The table covers 8 crystals of space group Cm that contain selenium. Their volume per atom and Poisson's ratio were obtained from calculations with rev-vdW-DF2 in VASP 6.6.1. Unlike the other columns, the mean atomic mass does not come from the calculations but from the formula.

```
crystal,volume per atom (Å³),mean atomic mass (u),Poisson's ratio
Ga2SeS,23.16,62.6,0.23
Sb2Te2Se,30.78,115.5,0.24
Al2SeS,23.76,41.2,0.24
WSeS,19.34,98.3,0.22
Sb4TeSe5,28.06,100.9,0.24
Al3InSe4,26.15,64.0,0.25
W3Se5S,20.24,108.7,0.21
In2SeS,25.29,85.2,0.26
```

In the table, W3Se5S has the lowest Poisson's ratio, 0.21, and In2SeS the highest, 0.26. Crystals with a larger volume per atom tend to have a higher Poisson's ratio as well. Sb2Te2Se has a larger volume per atom than In2SeS, 30.78 Å³ against 25.29 Å³, but a lower Poisson's ratio, 0.24 against 0.26. This runs against the trend.